Computed mean nearest-neighbour distance and density for crystals of space group P2_1/c that contain nitrogen

Listed below are 8 crystals of space group P2_1/c that contain nitrogen together with their mean nearest-neighbour distance and density. These values were obtained from calculations with PET-OMat-S performed in UPET 0.3.1. Unlike the other columns, the mean atomic mass was derived from the formula of each crystal rather than calculated.

```
crystal,mean nearest-neighbour distance (Å),density (g/cm³),mean atomic mass (u)
NbNO,2.04,6.119,40.97
ZnGeN2,1.91,5.563,41.51
SbNO,2.04,6.860,50.59
TaSeN,2.28,10.261,91.31
SrVN2,2.03,4.519,41.64
Na3BN2,1.91,2.118,17.97
TaNO,2.04,10.741,70.32
Ca4GeN4,2.13,3.380,32.11
```

The density ranged from 2.118 g/cm³ for Na3BN2 to 10.741 g/cm³ for TaNO. On the whole, the density increased with the mean atomic mass, so that crystals with a higher mean atomic mass mostly had a higher density.

This did not hold for SrVN2 and NbNO. The mean atomic mass of SrVN2, 41.64 u, exceeded that of NbNO, 40.97 u, but the density of SrVN2 was lower, at 4.519 g/cm³ against 6.119 g/cm³. Because the volume per atom of SrVN2 (15.30 Å³) exceeded that of NbNO (11.12 Å³), SrVN2 had the lower density in spite of its heavier atoms. Separating the 3 crystals that contain oxygen from the others gave a mean density of 7.907 g/cm³ for the former and 5.168 g/cm³ for the latter.